Films with (010) faces: surface energy, minimum direct gap and mean nearest-neighbour distance

The table lists the surface energy, minimum direct gap and mean nearest-neighbour distance of 13 films with (010) faces. All values were calculated with HSE06 in the unnamed plane-wave code.

| crystal | crystal structure | film | surface energy (J/m²) | minimum direct gap (eV) | mean nearest-neighbour distance (Å) |
|---|---|---|---|---|---|
| Ag2SiTe3(010) | Cmc2_1 | 7.6 Å | 0.2 | 1.9 | 2.56 |
| Ag2GeTeS2(010) | Imm2 | 17.8 Å | 0.2 | 1.1 | 2.38 |
| InCdAgSe3(010) | Cm | 4.3 Å | 0.2 | 2.4 | 2.55 |
| SrS3(010) | Aea2 | 16.1 Å | 0.3 | 2.3 | 2.30 |
| Sc2TeS2(010) | Immm | 7.6 Å | 0.4 | 2.2 | 2.58 |
| Mg2CdSeS2(010) | Cmc2_1 | 10.7 Å | 0.5 | 3.4 | 2.44 |
| Sr2MgSb2(010) | Cmc2_1 | 8.8 Å | 0.6 | 1.4 | 3.01 |
| YS2(010) | C2/m | 8.5 Å | 0.7 | 2.9 | 2.46 |
| La2SeNF(010) | C2/m | 8.1 Å | 0.8 | 2.6 | 2.40 |
| Li2O(010) | Pnma | 7.7 Å | 0.9 | 3.9 | 1.86 |
| TaGaO4(010) | P2/c | 11.2 Å | 1.4 | 4.9 | 1.89 |
| Ga2O3(010) | Pbcn | 5.0 Å | 1.5 | 2.9 | 1.87 |
| CdSiN2(010) | Pna2_1 | 16.7 Å | 1.8 | 3.0 | 1.85 |

Of all crystals listed, TaGaO4(010) has the largest minimum direct gap (4.9 eV). Ag2GeTeS2(010) has the smallest minimum direct gap (1.1 eV). Sorting by minimum direct gap roughly sorts the crystals by surface energy as well. Where the minimum direct gap is larger, the surface energy is usually higher. An example against the trend is InCdAgSe3(010). Its minimum direct gap of 2.4 eV exceeds the 1.4 eV of Sr2MgSb2(010). Its surface energy of 0.2 J/m² is nonetheless lower than that of Sr2MgSb2(010), which is 0.6 J/m². Splitting the table helps here. The 3 crystals that contain oxygen average 3.9 eV in minimum direct gap, and the rest average 2.3 eV.